For 12 films that contain selenium, the mean nearest-neighbour distance and surface energy were calculated with PBEsol using VASP 6.6.1. The results are tabulated below.

| crystal | crystal structure | film | mean nearest-neighbour distance (Å) | surface energy (J/m²) |
|---|---|---|---|---|
| Hf2SeN2(10-11) | P-3m1 | 8.4 Å | 2.1853 | 2.17 |
| Pb5TeSe2S2(11-20) | R-3m | 6.5 Å | 2.8272 | 0.57 |
| TlBiTeSe(11-20) | R3m | 6.5 Å | 2.8353 | 0.48 |
| SnSe(110) | rock salt | 14.7 Å | 2.8642 | 0.44 |
| MgZn2Se3(11-20) | P3m1 | 8.1 Å | 2.4201 | 0.42 |
| Sn3Te2Se(10-10) | P-3m1 | 11.4 Å | 2.9317 | 0.41 |
| Bi3SbTe5Se(010) | Cm | 6.5 Å | 2.8366 | 0.41 |
| SnPb2TeSe2(100) | Immm | 8.7 Å | 2.8582 | 0.29 |
| Sn4PbSe5(100) | I4/mmm | 4.2 Å | 2.7596 | 0.25 |
| NaBiSe2(11-20) | R3m | 4.9 Å | 2.6710 | 0.22 |
| HgSe(11-20) | wurtzite | 6.5 Å | 2.6032 | 0.18 |
| KSeCN(010) | Pbcm | 6.7 Å | 1.7276 | 0.16 |

No clear relation between the mean nearest-neighbour distance and the surface energy was seen in this table. Sn3Te2Se(10-10) came out with the largest mean nearest-neighbour distance (2.9317 Å), while KSeCN(010) had the smallest mean nearest-neighbour distance (1.7276 Å).